# Computed net spin moment per atom and density of states near the Fermi level for films with (110) faces

Below are 9 films with (110) faces with their net spin moment per atom and density of states near the Fermi level. All values were calculated with WC in FLEUR. For the geometries, I used structures that had been relaxed with PBE beforehand.

| crystal | crystal structure | film | net moment per atom (μB) | DOS within 0.2 eV of the Fermi level (states/eV per atom) |
|---|---|---|---|---|
| FeNi(110) | – | 8 Å, Ni at the surface | 1.63 | 1.0 |
| MnZn(110) | CsCl type | 12.7 Å | 1.56 | 0.8 |
| MnFeNi2(110) | P4/mmm | 7.4 Å | 1.97 | 0.9 |
| CoAu(110) | P4/mmm | 9.8 Å | 0.92 | 1.4 |
| TiCrN2(110) | P4/mmm | 8.4 Å | 0.67 | 0.4 |
| CoPt(110) | P4/mmm | 9.5 Å | 1.20 | 1.4 |
| FeRu(110) | – | 8 Å, Ru at the surface | 1.34 | 1.3 |
| Co3Ir2Si5(110) | – | 10 Å, Ir at the surface | 0.17 | 0.5 |
| Ni2CuIr(110) | Pmmm | 8.5 Å | 0.27 | 1.5 |

The density of states near the Fermi level and the net spin moment per atom seem to vary quite independently of each other in these crystals. The density of states near the Fermi level is highest for Ni2CuIr(110), at 1.5 states/eV per atom, and lowest for TiCrN2(110), at 0.4 states/eV per atom.